The table below lists maximum zone-centre phonon frequency without LO shift and volume per atom for 17 crystals of four elements. All values were calculated with PET-MAD-S 1.6 in UPET.

| crystal | structure | max. phonon at Γ, no LO shift (cm⁻¹) | volume per atom (Å³) |
|---|---|---|---|
| ZnPb3Te3Se | R3m | 184.65 | 39.496 |
| Cs2Pb2Br3Cl3 | P-4m2 | 216.80 | 39.271 |
| Hg3Pb2Te4Se | Imm2 | 165.90 | 37.283 |
| Cd4Hg2Te3Se3 | P3m1 | 186.23 | 32.178 |
| Ba2SrPbO | P4/mmm | 211.75 | 31.223 |
| ZnSnTeSe | P4/mmm | 113.47 | 25.460 |
| HgPbSeS | R3m | 193.15 | 25.155 |
| Na2LiBr2Cl | P3m1 | 298.98 | 22.945 |
| CaGeCS | Pmm2 | 626.59 | 19.730 |
| ZrTiSiGe | Pmmm | 362.29 | 17.008 |
| Zr4AlSiN2 | P-6m2 | 498.95 | 16.006 |
| VW2Si3Ge3 | Cm | 418.26 | 13.915 |
| ZrNb3WC5 | R3m | 637.62 | 11.405 |
| ZrTaNb2N4 | P-6m2 | 682.18 | 10.978 |
| Nb4VC2N3 | P-6m2 | 710.44 | 10.741 |
| NbMo3C2N2 | Pmm2 | 630.08 | 10.511 |
| TiW2CN2 | P-6m2 | 637.18 | 10.110 |

Sorting by maximum zone-centre phonon frequency without LO shift roughly reverses the order by volume per atom. A higher maximum zone-centre phonon frequency without LO shift mostly means a smaller volume per atom. Cs2Pb2Br3Cl3 and ZnSnTeSe do not fit. With 216.80 cm⁻¹ against 113.47 cm⁻¹, Cs2Pb2Br3Cl3 has the higher maximum zone-centre phonon frequency without LO shift. Its volume per atom, 39.271 Å³, is nonetheless larger than that of ZnSnTeSe, 25.460 Å³. CaGeCS and VW2Si3Ge3 are another exception. CaGeCS has the higher maximum zone-centre phonon frequency without LO shift (626.59 cm⁻¹ against 418.26 cm⁻¹), but its volume per atom is larger (19.730 Å³ against 13.915 Å³). The maximum zone-centre phonon frequency without LO shift ranges from 113.47 cm⁻¹ for ZnSnTeSe to 710.44 cm⁻¹ for Nb4VC2N3.

These calculations do not show whether all of these crystals can be made. Some exist only on paper.